### Single layers: band gap, electron affinity and ionisation energy

The table lists the band gap, electron affinity and ionisation energy of 11 single layers, which we calculate with revPBE in GPAW. The crystal structures stem from an earlier PBEsol relaxation.

| crystal | band gap (eV) | electron affinity (eV) | ionisation energy (eV) |
|---|---|---|---|
| HfO2 | 4.957 | 3.0 | 7.94 |
| LiBrO4 | 3.583 | 4.2 | 7.78 |
| PbSO4 | 3.952 | 3.0 | 6.97 |
| HfS2 | 1.160 | 5.1 | 6.23 |
| BePS3 | 2.181 | 3.7 | 5.90 |
| MoS2 | 1.784 | 4.1 | 5.83 |
| HfMoSnS6 | 0.247 | 5.4 | 5.63 |
| HfSe2 | 0.445 | 4.9 | 5.30 |
| SnBi2Te4 | 0.781 | 4.2 | 4.95 |
| CrGeTe3 | 0.268 | 4.5 | 4.76 |
| WGeTe3 | 0.150 | 4.1 | 4.22 |

The table places HfO2 at the top in ionisation energy, with 7.94 eV, and WGeTe3 at the bottom, with 4.22 eV. A larger band gap tends to go with a higher ionisation energy in this set. SnBi2Te4 and HfMoSnS6 run against this tendency: SnBi2Te4 has the larger band gap of the two (0.781 eV against 0.247 eV), yet its ionisation energy, 4.95 eV, is lower than that of HfMoSnS6, 5.63 eV. For the 3 crystals that contain oxygen, the mean ionisation energy is 7.56 eV, while the remaining crystals average 5.35 eV.